## Minimum optical phonon frequency and elastic constant C44 calculated for crystals that contain germanium

In this example, 7 crystals that contain germanium are compared. Their minimum optical phonon frequency and elastic constant C44 were calculated with MACE-MPA-0, using MACE.

```
crystal,min. optical phonon at Γ (cm⁻¹),C44 (GPa)
Fe4Si3Ge (R3),156,120.1
GeC (wurtzite),144,86.4
Fe2SiGe (P-6m2),93,82.3
Sc10Si3Ge3 (P-62m),64,60.6
Mg4GeSnO8 (P3m1),81,38.2
Mg3Si2GeP6 (P31m),82,15.6
Ge5Sn4Pb (R3m),21,11.3
```

It can be seen that minimum optical phonon frequency and elastic constant C44 mostly rise together: the crystals with a higher minimum optical phonon frequency usually have a higher elastic constant C44. Not all crystals follow the trend, as Mg3Si2GeP6 and Sc10Si3Ge3 show. The minimum optical phonon frequency is higher for Mg3Si2GeP6 (82 cm⁻¹ versus 64 cm⁻¹), but the elastic constant C44 of Mg3Si2GeP6, 15.6 GPa, is lower than that of Sc10Si3Ge3, 60.6 GPa.